The table gives calculated values of the formation energy, Debye temperature and shear modulus for 11 crystals that contain oxygen. The calculations were done in MACE with MACE-MPA-0.

| crystal | structure | formation energy (eV/atom) | elastic Debye temperature (K) | shear modulus (GPa) |
|---|---|---|---|---|
| InCu3O2 | Cmme | -0.5105 | 150.85 | 7.4 |
| LaTeO | Cmce | -2.5003 | 213.90 | 22.4 |
| Si2SnS3O3 | P1 | -1.4036 | 305.07 | 18.7 |
| MgCdO2 | P3m1 | -1.9136 | 343.64 | 30.2 |
| Zn3CuO4 | P3m1 | -1.3010 | 347.35 | 31.0 |
| LaYAl2O6 | P-3m1 | -3.2915 | 387.51 | 35.5 |
| PbSb2O6 | R-3m | -1.5369 | 395.66 | 60.6 |
| Lu2ScAlO6 | R3 | -3.5366 | 488.21 | 82.3 |
| MgSnO3 | cubic perovskite | -1.6243 | 575.90 | 81.1 |
| YTaSi2O8 | I-4 | -3.0500 | 583.47 | 88.7 |
| KLaTi2O6 | P4/mmm | -3.2014 | 635.44 | 98.1 |

Among these crystals, the formation energy is highest for InCu3O2 (-0.5105 eV/atom) and lowest for Lu2ScAlO6 (-3.5366 eV/atom). As a rough trend, the formation energy is lower for crystals whose shear modulus is higher. An exception is PbSb2O6: its shear modulus is higher than that of LaTeO (60.6 GPa against 22.4 GPa), yet its formation energy is higher (-1.5369 eV/atom against -2.5003 eV/atom). The 3 crystals that contain lanthanum have a mean formation energy of -2.9977 eV/atom, while the others have a mean formation energy of -1.8596 eV/atom. Lu2ScAlO6 and MgSnO3 have nearly the same shear modulus (82.3 GPa and 81.1 GPa), but their formation energy is clearly different, -3.5366 eV/atom for Lu2ScAlO6 and -1.6243 eV/atom for MgSnO3.